This page collects the calculated maximum atomic spin moment and gap between filled and empty levels of 9 point defects in crystals that contain nitrogen, obtained with MS2 in VASP 6.6.1. The structures were relaxed beforehand with PBE, a different method.

| crystal | crystal structure | defect | max. spin moment of an atom (μB) | gap between filled and empty levels (eV) |
|---|---|---|---|---|
| Si2GeN4 | Pm | Si vacancy (site 2 of 4), cell of 27 atoms | 0.7 | 0.101 |
| Ge3N4 | P6_3/m | Ge vacancy, cell of 27 atoms | 0.6 | 0.560 |
| Ge2SnN4 | Pm | Ge vacancy (site 4 of 4), cell of 27 atoms | 0.6 | 0.000 |
| Al2GaBN4 | Aem2 | N interstitial, cell of 33 atoms | 0.5 | 1.764 |
| Si5GeN8 | I-4 | Si vacancy (site 2 of 2), cell of 27 atoms | 0.5 | 0.492 |
| AlGaIn2N4 | Pm | Ga vacancy, cell of 31 atoms | 0.5 | 0.254 |
| Na3BN2 | P2_1/c | Hg-doped, cell of 24 atoms | 0.4 | 0.715 |
| Si3N4 | I-43d | C-doped, cell of 28 atoms | 0.4 | 1.511 |
| Ge2SiN4 | I-42d | Al-doped, cell of 28 atoms | 0.1 | 0.000 |

The 5 crystals that contain germanium have a mean gap between filled and empty levels of 0.231 eV, the others one of 1.061 eV. No clear trend connects gap between filled and empty levels with maximum atomic spin moment in this table.